The calculations used PBE as implemented in VASP. They were carried out for 10 crystals of the Cu3Au type. The table gives the resulting density and lattice parameter a. The mean atomic mass was taken from the formula. The calculations do not affect it.

```
crystal  density (g/cm³)  mean atomic mass (u)  a (Å)
InH3                5.50                 29.46   3.29
Ba3Mo               5.40                126.98   5.39
Ca3H                1.48                 30.31   5.15
SiTe3               6.53                102.72   4.71
GaH3                4.38                 18.19   3.02
CrRu3              11.01                 88.80   3.77
LuBe3               5.94                 50.50   3.84
Dy3Re              11.48                168.43   4.61
BaNb3               7.71                104.01   4.47
AlH3                2.09                  7.50   2.88
```

Ba3Mo has the largest lattice parameter a of the table, 5.39 Å. AlH3 has the smallest, 2.88 Å. The mean atomic mass and the lattice parameter a tend to rise together. This holds for most, though not necessarily all, entries. An exception appears with BaNb3 and Ca3H. With 104.01 u, BaNb3 has the higher mean atomic mass, while Ca3H has 30.31 u. The lattice parameter a of BaNb3, 4.47 Å, is smaller than the 5.15 Å of Ca3H. Taken together, the 4 crystals that contain hydrogen average 3.58 Å in lattice parameter a. The remaining crystals average 4.46 Å.